### Calculated density and formation energy of crystals that contain germanium

Listed here are 13 crystals that contain germanium with their density and formation energy. The values were calculated with PET-OMat-S, using UPET 0.3.1. Mean atomic masses are derived from the formulae, not from the calculations.

```
crystal	structure	density (g/cm³)	mean atomic mass (u)	formation energy (eV/atom)
Hf3Co3SiGe2	P-6	10.91	98	-0.68
PtIr3Si3Ge	Pm	12.75	116	-0.62
ZrHfGe2	Immm	8.99	104	-0.54
Ni3Ir3Si2Ge	P-6	12.75	98	-0.42
Be2GaCo4Ge	R-3m	7.92	50	-0.32
Ga3Ge2BiS8	C222	4.68	59	-0.26
Co2Pt2SiGe	P-6m2	12.53	101	-0.26
ZnNiGe2	P-3m1	6.88	67	-0.12
ZnSi2GeP4	I-4	3.27	40	-0.07
Si4Ge	C2/m	2.93	37	0.01
ZrSi3Ge3C	Pmm2	4.19	51	0.09
Mn6GePb	P4/mmm	9.60	76	0.18
Si2GeC	I2_12_12_1	3.76	35	0.23
```

- On the whole, the mean atomic mass is higher where the density is higher.
- The tendency does not hold for Ni3Ir3Si2Ge and ZrHfGe2. With a density of 12.75 g/cm³, Ni3Ir3Si2Ge exceeds ZrHfGe2 (8.99 g/cm³), while its mean atomic mass of 98 u is lower than the 104 u of ZrHfGe2.
- Its atoms taking up more room (19.2 Å³ per atom against 12.8 Å³), ZrHfGe2 is less dense than Ni3Ir3Si2Ge in spite of being made of heavier atoms. Because density is mean atomic mass divided by volume per atom, the difference in volume decides the matter.
- Averaged over the 3 crystals that contain cobalt, the density is 10.45 g/cm³. The remaining crystals average 6.98 g/cm³.